Crystals of space group P4/mmm: computed shear modulus and elastic constant C33

Listed here are the shear modulus and elastic constant C33 of 10 crystals of space group P4/mmm. All values were obtained from MACE-MPA-0 calculations run in MACE.

```
crystal,shear modulus (GPa),C33 (GPa)
NdGdV2O6,45.1,284.2
YPtSn2,29.0,113.1
Sr3Ru2SnO9,68.8,256.6
SrHfZn2,31.9,105.6
NbAlRu2,117.9,437.9
SrFe2SnO6,67.5,245.0
HfTiN2,137.3,518.1
CoRu2Mo,135.7,384.5
MoTeO6,106.8,471.1
La2MgGeO6,94.7,314.0
```

Shear modulus and elastic constant C33 follow each other loosely: the crystals with a higher shear modulus are mostly those with a higher elastic constant C33. Exceptions exist, such as CoRu2Mo compared with MoTeO6. The shear modulus of CoRu2Mo (135.7 GPa) is higher than that of MoTeO6 (106.8 GPa), but its elastic constant C33 (384.5 GPa) is lower than 471.1 GPa. In terms of shear modulus, HfTiN2 comes out on top with 137.3 GPa, and YPtSn2 at the bottom with 29.0 GPa. The 3 crystals that contain tin have a mean shear modulus of 55.1 GPa. For the remaining crystals it is 95.6 GPa.